### Calculated electron affinity, ionisation energy and minimum direct gap for films that contain gallium

This log entry collects the electron affinity, ionisation energy and minimum direct gap of 9 films that contain gallium, calculated at the AM05 level in SIESTA. Before these calculations, all crystal structures had been relaxed with PBEsol.

```
crystal             crystal structure                    film  electron affinity (eV)  ionisation energy (eV)  minimum direct gap (eV)
GaInS3(010)                        Cc                  10.0 Å                   4.823                     5.4                     0.61
Al2GaP2N(100)                    Imm2                   5.4 Å                   4.740                     4.9                     0.44
AlGaIn3P5(010)                     Cm                   4.0 Å                   3.487                     5.4                     1.94
GaInSb2(11-20)                   P3m1                   8.9 Å                   3.580                     4.6                     1.26
AlGaB2N4(11-20)                  P3m1                   7.2 Å                   2.745                     5.0                     2.28
Al2GaIn2As5(11-20)                R3m                   4.1 Å                   3.434                     5.2                     1.92
GaCuTeS(11-20)                    R3m                   7.9 Å                   3.883                     4.7                     1.20
GaP(10-10)                          –  10 Å, P at the surface                   3.720                     5.1                     1.52
AlGa2In2As5(11-20)                R3m                   4.1 Å                   3.421                     5.1                     1.88
```

At the top of the range sits AlGaB2N4(11-20), with a minimum direct gap of 2.28 eV. Al2GaP2N(100) is at the bottom with 0.44 eV. Set side by side, electron affinity and minimum direct gap mostly run against each other, a larger electron affinity going with a smaller minimum direct gap. Not every pair follows the tendency. The electron affinity of AlGaIn3P5(010) is larger than that of AlGa2In2As5(11-20) (3.487 eV versus 3.421 eV), while its minimum direct gap of 1.94 eV is larger than the 1.88 eV of AlGa2In2As5(11-20).